**Calculated maximum zone-centre phonon frequency without LO shift, elastic constant C13 and Debye temperature for crystals that contain tellurium**

This table holds the maximum zone-centre phonon frequency without LO shift, elastic constant C13 and Debye temperature of 7 crystals that contain tellurium. The numbers come from PBE calculations run in GPAW. Keep in mind that some of these crystals exist only on paper. Calculations like these cannot tell whether all of them can be made.

```
crystal     structure  max. phonon at Γ, no LO shift (cm⁻¹)  C13 (GPa)  elastic Debye temperature (K)
NbTe4          P4/mcc                                218.95         10                         186.83
NaLiTe         P4/nmm                                351.71         15                         228.40
MgCdTe2          P3m1                                236.79         22                         169.27
ZnBeHgTe3        P3m1                                451.61         27                         195.74
BeCd2Te2Se       P3m1                                495.67         29                         196.57
Zn2TeS            R3m                                283.06         29                         263.37
Be2HgTe2Se      I-4m2                                484.00         40                         238.72
```

As a rule, a higher elastic constant C13 comes with a higher maximum zone-centre phonon frequency without LO shift. There may be exceptions. Not all crystals follow it. Zn2TeS has a higher elastic constant C13 than ZnBeHgTe3, 29 GPa versus 27 GPa. Its maximum zone-centre phonon frequency without LO shift, however, is lower: 283.06 cm⁻¹ versus 451.61 cm⁻¹.